This table covers 12 crystals that contain oxygen. Its columns give the formation energy and maximum zone-centre phonon frequency without LO shift, computed with MACE-MPA-0 using MACE. One column is different. The mean atomic mass comes from the formula, not from the calculations.

| crystal | structure | formation energy (eV/atom) | mean atomic mass (u) | max. phonon at Γ, no LO shift (cm⁻¹) |
|---|---|---|---|---|
| LuHf2TaO8 | I-4 | −3.54 | 70 | 783.14 |
| Hf2TiNbO8 | P-42m | −3.28 | 52 | 675.52 |
| BaCaTi2O6 | I-42m | −3.22 | 37 | 760.00 |
| Ti3NbO8 | C222 | −3.06 | 30 | 620.80 |
| SrHfTi2O6 | P4/mmm | −2.88 | 46 | 775.06 |
| Zr3GeO8 | Pmmm | −2.87 | 40 | 648.67 |
| YSbO4 | I4_1/amd | −2.40 | 46 | 768.05 |
| Mg2TiGeO6 | P4/mmm | −2.23 | 27 | 828.47 |
| Ba3Sn4PbO12 | Pmm2 | −2.13 | 64 | 681.80 |
| Li6IClO2 | P4/mmm | −1.72 | 24 | 555.67 |
| Li2GaRhO4 | P-3m1 | −1.55 | 31 | 818.43 |
| Na5Ag3O4 | I4/mmm | −0.93 | 42 | 520.92 |

Sorting by formation energy does not sort the maximum zone-centre phonon frequency without LO shift. The two look unrelated in this set of crystals. In the table, Mg2TiGeO6 has the highest maximum zone-centre phonon frequency without LO shift. That value is 828.47 cm⁻¹. At the other end sits Na5Ag3O4, with 520.92 cm⁻¹.